10 crystals of four elements were calculated with TPSS in VASP. The table gives their formation energy, effective electron mass, density and volume per atom.

```
crystal      structure  formation energy (eV/atom)  electron mass (mₑ)  density (g/cm³)  volume per atom (Å³)
Rb2Mg2SbP         P4mm                      -0.624                0.19              3.3                31.115
Cs2CaV4O12      P4/mmm                      -2.443                2.32              3.4                18.206
AlGa2As2P        I-4m2                      -0.407                0.09              4.3                22.325
SrZnPF          P4/nmm                      -1.924                0.25              4.6                18.305
Al2Ga3InAs6       P3m1                      -0.341                0.05              4.7                24.216
MgZnCd8Se10         Pm                      -0.671                0.09              5.1                28.719
Ca2TiPbO6       P4/mmm                      -2.286                0.22              5.3                13.506
SrZnNF          P4/nmm                      -1.550                0.28              5.4                14.422
Sc2ZrPbO6          R32                      -2.892                0.74              6.2                12.907
ScTaSn2O6        Fm-3m                      -2.307                0.24              6.9                13.431
```

Crystals with a higher formation energy mostly have a smaller effective electron mass. SrZnNF and Ca2TiPbO6 go against this: SrZnNF has the higher formation energy (-1.550 eV/atom against -2.286 eV/atom), yet its effective electron mass is larger, 0.28 mₑ against 0.22 mₑ. Cs2CaV4O12 has the largest effective electron mass in the table, 2.32 mₑ, and Al2Ga3InAs6 the smallest, 0.05 mₑ.